# Calculated density, formation energy and mean nearest-neighbour distance of crystals that contain oxygen

This table collects calculated density, formation energy and mean nearest-neighbour distance for 7 crystals that contain oxygen, obtained with MACE-MPA-0+D3(BJ) as implemented in MACE 0.3.16.

| crystal | density (g/cm³) | formation energy (eV/atom) | mean nearest-neighbour distance (Å) |
|---|---|---|---|
| LaY3I4O4 (I4mm) | 5.6 | -3.04 | 2.634 |
| ZrO2 (fluorite) | 6.1 | -3.53 | 2.222 |
| K3TaNb2O9 (Amm2) | 5.3 | -2.73 | 2.106 |
| CaSb2O6 (P-31m) | 5.2 | -2.17 | 2.054 |
| MgZn3Hg2O6 (C2) | 7.2 | -1.35 | 2.033 |
| Mg4ZrGeO8 (I-4) | 3.5 | -2.75 | 1.892 |
| CsCdN3O6 (R3) | 3.8 | -0.90 | 1.544 |

For formation energy, the extremes are CsCdN3O6 with -0.90 eV/atom and ZrO2 with -3.53 eV/atom. On the whole, the mean nearest-neighbour distance runs against the formation energy, with a higher formation energy usually accompanied by a smaller mean nearest-neighbour distance. One case against the tendency: CaSb2O6, with a higher formation energy than Mg4ZrGeO8 (-2.17 eV/atom against -2.75 eV/atom), has a mean nearest-neighbour distance of 2.054 Å, which is larger than the 1.892 Å of Mg4ZrGeO8.